Calculated with PW91 in SIESTA 5.4.2, the mean nearest-neighbour distance and formation energy of 10 crystals of two elements are collected in the table below.

| crystal | structure | mean nearest-neighbour distance (Å) | formation energy (eV/atom) |
|---|---|---|---|
| SiC | NiAs type | 2.0544 | 0.5782 |
| NbP | rock salt | 2.5441 | -0.6561 |
| InNi2 | P6_3/mmc | 2.5353 | 0.0521 |
| V3W | Fm-3m | 2.6425 | -0.0461 |
| Li9Ge4 | P6_3/mmc | 2.6143 | -0.3830 |
| Si3N4 | Fd-3m | 1.8247 | -1.1482 |
| SiC | wurtzite | 1.9017 | -0.2535 |
| AlRh | CsCl type | 2.6082 | -1.0877 |
| Li9Si4 | P6_3/mmc | 2.5453 | -0.2710 |
| SrSi6 | Cmcm | 2.5205 | -0.1102 |

Sorting by the formation energy leaves the mean nearest-neighbour distance without a clear pattern. The formation energy ranges from -1.1482 eV/atom for Si3N4 to 0.5782 eV/atom for SiC (NiAs type).